The table below gives the minimum optical phonon frequency, maximum zone-centre phonon frequency without LO shift and lattice parameter a of 6 crystals of space group P2_1/m that contain boron, calculated with MACE-MPA-0 in MACE 0.3.16.

```
crystal	min. optical phonon at Γ (cm⁻¹)	max. phonon at Γ, no LO shift (cm⁻¹)	a (Å)
CoRuB2	103.59	581.9	4.12
CoNiB2	156.32	691.7	3.94
FeCoB2	173.45	702.5	3.99
LaBO3	-34.02	1229.7	4.17
BSbO3	-76.94	1147.4	4.60
MnFeB2	189.62	721.5	4.05
```

The lattice parameter a ranges from 3.94 Å for CoNiB2 up to 4.60 Å for BSbO3. There is a general tendency for the lattice parameter a to be smaller where the minimum optical phonon frequency is higher, although the pattern is not strict. MnFeB2 and CoNiB2 illustrate an exception: the minimum optical phonon frequency of MnFeB2 (189.62 cm⁻¹) is higher than that of CoNiB2 (156.32 cm⁻¹), but the lattice parameter a of MnFeB2 (4.05 Å) is larger than that of CoNiB2 (3.94 Å). The 3 crystals that contain cobalt have a mean lattice parameter a of 4.02 Å, against 4.27 Å for the rest. Where the table shows a negative frequency, the mode is in fact imaginary. This means the structure in question is not stable in its present form.